We calculate effective electron mass and effective hole mass for 16 crystals that contain sulfur with r2SCAN, using VASP 6.6.1, and list them below. All structures were relaxed with PBE before these calculations. Unlike the other values, the mean atomic mass follows directly from the formula.

```
crystal      structure  electron mass (mₑ)  hole mass (mₑ)  mean atomic mass (u)
Pb5Te4S         I4/mmm                0.23            0.14                 157.8
Cd3HgSeS3           Pm                0.10            0.27                  89.1
Ge2TeS              Pm                0.23            0.54                  76.2
LiAgSO4           P6_3                0.61            5.39                  30.1
Mg2Cd3SeS4         R3m                0.20            0.48                  59.3
TiSn3S8           R-3m                0.58            0.98                  55.0
Na4SnS4        P-42_1c                0.36            1.10                  37.7
GaCuSeS             Cc                0.10            0.31                  61.1
Zn4HgS5            R3m                0.17            0.54                  62.2
Sc2PbS4           Pnma                0.69            0.62                  60.8
NaLiSO4           P6_3                0.61            3.18                  18.0
ZnCd3Se2S2          Pm                0.13            0.33                  78.1
Zn4TeSeS2           P1                0.15            0.31                  66.5
AlInS3        P6_3/mmc                0.17            0.92                  47.6
Zn2Cd6Se5S3         Cm                0.12            0.35                  81.0
MgZn3CdS5          R3m                0.20            0.60                  49.3
```

Across the table, effective hole masses and effective electron masses mostly rise together. Exceptions exist, among them Zn2Cd6Se5S3 and Pb5Te4S. The effective hole mass of Zn2Cd6Se5S3 is larger (0.35 mₑ versus 0.14 mₑ), while its effective electron mass is smaller (0.12 mₑ versus 0.23 mₑ).